Crystals that contain molybdenum: calculated volume per atom, formation energy and Poisson's ratio

The table lists volume per atom, formation energy and Poisson's ratio for 11 crystals that contain molybdenum, all calculated at the MACE-MPA-0 level with MACE 0.3.16.

\begin{tabular}{lrrr}
\hline
crystal & volume per atom (Å³) & formation energy (eV/atom) & Poisson's ratio \\
\hline
MoB2 (I4\_1/amd) & 8.7 & -0.31 & 0.3009 \\
W4MoC5 (Cm) & 10.2 & -0.11 & 0.2859 \\
Nb4MoC2N3 (P-6m2) & 10.9 & -0.68 & 0.3378 \\
TaCo6Mo (P4/mmm) & 11.9 & -0.12 & 0.2740 \\
NbCo4Mo (F-43m) & 12.4 & -0.06 & 0.3542 \\
Cr3MoSi4 (R3) & 13.2 & -0.32 & 0.2602 \\
TiWMoSi3 (Amm2) & 14.2 & -0.34 & 0.2843 \\
In2Fe3Mo3 (R-3m) & 15.2 & 0.30 & 0.4239 \\
Zr2Al12WMo (Pmmm) & 15.8 & -0.35 & 0.2387 \\
AgMo3 (Cu3Au type) & 15.9 & 0.42 & 0.4018 \\
NbMo3 (P2/m) & 16.3 & -0.07 & 0.3475 \\
\hline
\end{tabular}

The Poisson's ratio ranges from 0.2387 for Zr2Al12WMo to 0.4239 for In2Fe3Mo3. A higher Poisson's ratio tends to come with a higher formation energy in this set. Nb4MoC2N3 and TaCo6Mo go against this: Nb4MoC2N3 has the higher Poisson's ratio (0.3378 against 0.2740), yet its formation energy is lower, -0.68 eV/atom against -0.12 eV/atom. Averaged over the 3 crystals that contain tungsten, the Poisson's ratio is 0.2696, against 0.3375 for the rest.